Using UPET with PET-OMAD-S, I calculated the distance to the site's neighbours and change in volume per atom of 21 point defects in crystals that contain zirconium, as listed below.

| crystal | crystal structure | defect | mean distance to neighbours (Å) | change in volume (%) |
|---|---|---|---|---|
| ZrC | rock salt | 12.5% Ta | 2.2666 | -2.17 |
| Zr2InC | P6_3/mmc | 25% Zn | 3.1435 | -1.88 |
| ZrNi2Si2 | I4/mmm | Ta-doped, cell of 25 atoms | 2.9416 | -1.38 |
| BaZrO3 | cubic perovskite | Ta-doped, cell of 35 atoms | 2.0053 | -1.12 |
| Zr2AlN | P6_3/mmc | 25% Hf | 2.2083 | -0.97 |
| ZrN | rock salt | 6.25% Li | 2.2729 | -0.92 |
| Zr8C3N5 | Cmm2 | 6.25% Nb | 2.2676 | -0.79 |
| Zr | hcp | Nb-doped, cell of 36 atoms | 3.1212 | -0.71 |
| ZrTiSi4 | F222 | Hf-doped, cell of 36 atoms | 2.7335 | -0.22 |
| ZrCuSiAs | P4/nmm | Hf-doped, cell of 32 atoms | 2.7576 | -0.18 |
| Zr2SnC | P6_3/mmc | 25% Sc | 2.3014 | 0.24 |
| ZrTiN2 | P3m1 | 5.56% C | 2.1127 | 0.37 |
| ZrHf6N7 | C2/m | 7.14% C | 2.2373 | 0.53 |
| ZrTi2N3 | I4/mmm | Nb-doped, cell of 30 atoms | 2.2152 | 0.72 |
| Zr5Al2C3 | R-3m | 25% Sn | 3.1976 | 0.78 |
| Zr8N5 | P-4m2 | 6.25% Sn | 2.4030 | 0.86 |
| ZrHfN2 | C2/m | 12.5% C | 2.2537 | 0.98 |
| ZrTi3Si4 | Pm | 12.5% Al | 2.6586 | 1.63 |
| ZrV2 | cubic Laves | 25% Ta | 2.6286 | 6.04 |
| ZrCo2 | cubic Laves | 25% Mo | 2.4402 | 9.35 |
| Zr2Hf5N7 | R-3m | 20% Pb | 3.0822 | 12.36 |

- Of all the crystals in the table, Zr5Al2C3 with 25% Sn came out with the largest distance to the site's neighbours, 3.1976 Å, while Ta-doped BaZrO3 came out with the smallest distance to the site's neighbours, 2.0053 Å.
- I could not see any clear link between the change in volume per atom and the distance to the site's neighbours in these results.
- For the 9 crystals that contain nitrogen, the distance to the site's neighbours averaged 2.3392 Å, compared with 2.6830 Å for the remaining ones.